### Calculated maximum atomic spin moment, degree of spin polarisation near the Fermi level and mean nearest-neighbour distance of crystals of space group R3 that contain oxygen

For 6 crystals of space group R3 that contain oxygen we computed the maximum atomic spin moment, degree of spin polarisation near the Fermi level and mean nearest-neighbour distance at the PBE level in GPAW. The results are given in the following table.

```
crystal	max. spin moment of an atom (μB)	degree of spin polarisation (%)	mean nearest-neighbour distance (Å)
TiAl3O6	0.8	100.0	1.90
VAl2BiO6	1.8	100.0	1.95
CdCuGe2O6	0.6	99.9	1.96
V3CrO6	2.4	6.2	1.98
Mn2CoSnO6	4.0	100.0	2.01
Fe3TeO6	3.6	33.8	2.02
```

There is a tendency for a larger mean nearest-neighbour distance to come with a larger maximum atomic spin moment, with some exceptions. One exception is CdCuGe2O6 compared with TiAl3O6: CdCuGe2O6 has the larger mean nearest-neighbour distance of the two (1.96 Å against 1.90 Å), yet its maximum atomic spin moment is smaller (0.6 μB against 0.8 μB).